Each of the 10 crystals of four elements in the table has been treated with vdW-DF-cx in SIESTA 5.4.2, and the formation energy, band gap and volume per atom given there are the results of these calculations.

<table>
<tr><th>crystal</th><th>formation energy (eV/atom)</th><th>band gap (eV)</th><th>volume per atom (Å³)</th></tr>
<tr><td>La2ScAlO6 (R-3)</td><td>-3.785</td><td>4.3</td><td>12.00</td></tr>
<tr><td>La2AlInO6 (R-3)</td><td>-3.186</td><td>4.0</td><td>12.54</td></tr>
<tr><td>BaCdAsF (P4/nmm)</td><td>-2.039</td><td>1.0</td><td>22.88</td></tr>
<tr><td>Sc2Al3InN6 (Cm)</td><td>-1.448</td><td>1.6</td><td>10.27</td></tr>
<tr><td>Al3AsPN (P3m1)</td><td>-0.573</td><td>0.0</td><td>18.02</td></tr>
<tr><td>W3SnSe4S4 (Pmm2)</td><td>-0.490</td><td>0.0</td><td>20.85</td></tr>
<tr><td>Al4SbAs2P (R3m)</td><td>-0.392</td><td>0.5</td><td>24.35</td></tr>
<tr><td>GaAsP2Se6 (R3)</td><td>-0.095</td><td>0.4</td><td>24.95</td></tr>
<tr><td>InAg9AuSb (Pm)</td><td>-0.013</td><td>0.0</td><td>18.10</td></tr>
<tr><td>SiSnPbC (Pmm2)</td><td>0.419</td><td>0.0</td><td>22.61</td></tr>
</table>

The 5 crystals that contain aluminium have a mean band gap of 2.1 eV, compared with 0.3 eV for the rest. A higher formation energy generally goes along with a smaller band gap in this table. Counter to this trend, the formation energy of GaAsP2Se6 (-0.095 eV/atom) is higher than that of Al3AsPN (-0.573 eV/atom), and yet the band gap of GaAsP2Se6 (0.4 eV) is larger than that of Al3AsPN (0.0 eV).